### Crystals of two elements: density and mean nearest-neighbour distance

For 9 crystals of two elements I calculated the density and mean nearest-neighbour distance with r2SCAN+SOC, using the unnamed code, and collected the results in the table below. Unlike the other columns, the mean atomic mass is simply worked out from the formula.

| crystal | mean atomic mass (u) | density (g/cm³) | mean nearest-neighbour distance (Å) |
|---|---|---|---|
| Pt3Ir (P4/mmm) | 194 | 21.5 | 2.737 |
| SrIr2 (cubic Laves) | 157 | 13.7 | 2.880 |
| V5Mo3 (P4/mmm) | 68 | 8.0 | 2.625 |
| Zr2C (CdI2 type) | 65 | 6.2 | 2.303 |
| Ta2O5 (C2/m) | 63 | 6.0 | 1.867 |
| ReO3 (ReO3 type) | 59 | 7.4 | 1.873 |
| AlCu3 (Fm-3m) | 54 | 7.5 | 2.504 |
| SbO2 (C2/c) | 51 | 6.6 | 1.996 |
| AlCo (P2_13) | 43 | 6.1 | 2.356 |

The largest mean nearest-neighbour distance in the table belongs to SrIr2 (2.880 Å). The smallest belongs to Ta2O5 (1.867 Å). Looking down the columns, crystals with a higher density usually also show a larger mean nearest-neighbour distance. ReO3 and AlCo go against the trend. The density is higher for ReO3 (7.4 g/cm³ versus 6.1 g/cm³), but the mean nearest-neighbour distance of ReO3 (1.873 Å) is smaller than that of AlCo (2.356 Å). ReO3 and AlCu3 have nearly the same density (7.4 g/cm³ and 7.5 g/cm³), but their mean nearest-neighbour distance differs clearly: 1.873 Å against 2.504 Å.